Values of ionisation energy and minimum direct gap for 16 films that contain cadmium are given below. They were calculated with VASP at the PBE level.

```json
[
  {"crystal": "CdSnBiP(11-20)", "crystal structure": "R3m", "film": "8.9 Å", "ionisation energy (eV)": 4.68, "minimum direct gap (eV)": 0.5},
  {"crystal": "Cd3TeSeS(010)", "crystal structure": "Imm2", "film": "11.1 Å", "ionisation energy (eV)": 5.40, "minimum direct gap (eV)": 1.1},
  {"crystal": "Cd2Hg2SeS3(11-20)", "crystal structure": "P3m1", "film": "8.5 Å", "ionisation energy (eV)": 5.84, "minimum direct gap (eV)": 1.2},
  {"crystal": "ZnCd3Te2Se2(11-20)", "crystal structure": "P3m1", "film": "11.1 Å", "ionisation energy (eV)": 5.39, "minimum direct gap (eV)": 1.3},
  {"crystal": "CdTe(11-20)", "crystal structure": "wurtzite", "film": "14.0 Å", "ionisation energy (eV)": 5.35, "minimum direct gap (eV)": 1.3},
  {"crystal": "Cd5Te3Se2(010)", "crystal structure": "Cm", "film": "9.1 Å", "ionisation energy (eV)": 5.47, "minimum direct gap (eV)": 1.3},
  {"crystal": "Zn2Cd2Te3Se(11-20)", "crystal structure": "R3m", "film": "8.9 Å", "ionisation energy (eV)": 5.36, "minimum direct gap (eV)": 1.4},
  {"crystal": "Zn3Cd2Te3Se2(11-20)", "crystal structure": "R3m", "film": "6.6 Å", "ionisation energy (eV)": 5.45, "minimum direct gap (eV)": 1.6},
  {"crystal": "Zn4CdTe5(100)", "crystal structure": "I-4m2", "film": "6.6 Å", "ionisation energy (eV)": 5.18, "minimum direct gap (eV)": 1.6},
  {"crystal": "MgCd3HgTe5(100)", "crystal structure": "Imm2", "film": "4.7 Å", "ionisation energy (eV)": 5.37, "minimum direct gap (eV)": 1.6},
  {"crystal": "Cd3Br4F2(100)", "crystal structure": "I4/mmm", "film": "12.2 Å", "ionisation energy (eV)": 6.99, "minimum direct gap (eV)": 1.8},
  {"crystal": "Zn6Cd2S7O(11-20)", "crystal structure": "–", "film": "8 Å, O at the surface", "ionisation energy (eV)": 5.95, "minimum direct gap (eV)": 1.9},
  {"crystal": "Zn3Cd2SeS4(11-20)", "crystal structure": "R3m", "film": "6.0 Å", "ionisation energy (eV)": 6.02, "minimum direct gap (eV)": 2.1},
  {"crystal": "ZnCdSe2(11-20)", "crystal structure": "R3m", "film": "4.2 Å", "ionisation energy (eV)": 5.82, "minimum direct gap (eV)": 2.1},
  {"crystal": "Zn6Cd2TeS7(11-20)", "crystal structure": "–", "film": "8 Å, Te at the surface", "ionisation energy (eV)": 5.96, "minimum direct gap (eV)": 2.2},
  {"crystal": "ZnCd2S3(11-20)", "crystal structure": "P3m1", "film": "4.1 Å", "ionisation energy (eV)": 6.06, "minimum direct gap (eV)": 2.3}
]
```

In most cases, the crystal with the larger minimum direct gap also has the higher ionisation energy. Zn4CdTe5(100) and Cd2Hg2SeS3(11-20) go against this tendency. Zn4CdTe5(100) has the larger minimum direct gap of the two (1.6 eV against 1.2 eV). Yet its ionisation energy is lower: 5.18 eV against 5.84 eV. Averaged over the 9 crystals that contain zinc, the minimum direct gap is 1.8 eV. Over the remaining crystals it is 1.3 eV.